## Density and volume per atom for a set of crystals of space group P6_3/mmc

Calculations with PBEsol in GPAW were carried out for 15 crystals of space group P6_3/mmc, and the resulting density and volume per atom are collected in the table. No calculation is needed for the mean atomic mass, which is fixed by the formula of each crystal.

```
crystal   density (g/cm³)  volume per atom (Å³)  mean atomic mass (u)
Ba                    3.9                58.915                 137.3
InSiPb                8.2                23.665                 116.7
Ta2Al3Ir             11.6                15.170                 105.8
Rh3Mo                12.1                13.882                 101.2
ScSn3                 7.0                23.752                 100.3
ScSb                  4.6                30.292                  83.4
Ti2PbC                8.6                15.184                  78.7
SiSn                  4.6                26.761                  73.4
Zr2Al                 5.8                19.922                  69.8
ScAs                  4.1                24.433                  59.9
K5AuP2                3.0                31.541                  56.8
Cu3P                  7.4                12.376                  55.4
ZnS                   4.2                19.119                  48.7
NiSi                  4.8                15.022                  43.4
Ti3GeC2               5.5                12.027                  40.0
```

Density and volume per atom run roughly against each other: the crystals with a higher density mostly have a smaller volume per atom. Exceptions exist, such as InSiPb compared with NiSi. The density of InSiPb (8.2 g/cm³) is higher than that of NiSi (4.8 g/cm³), but its volume per atom (23.665 Å³) is larger than 15.022 Å³.

InSiPb is the denser of the two even though its volume per atom is larger. This is explained by its heavier atoms: the mean atomic mass is 116.7 u for InSiPb against 43.4 u for NiSi. Since density is mean atomic mass divided by volume per atom, the heavier atoms more than make up for the extra volume. Of all entries, Ba has the largest volume per atom, at 58.915 Å³, while Ti3GeC2 has the smallest volume per atom, at 12.027 Å³.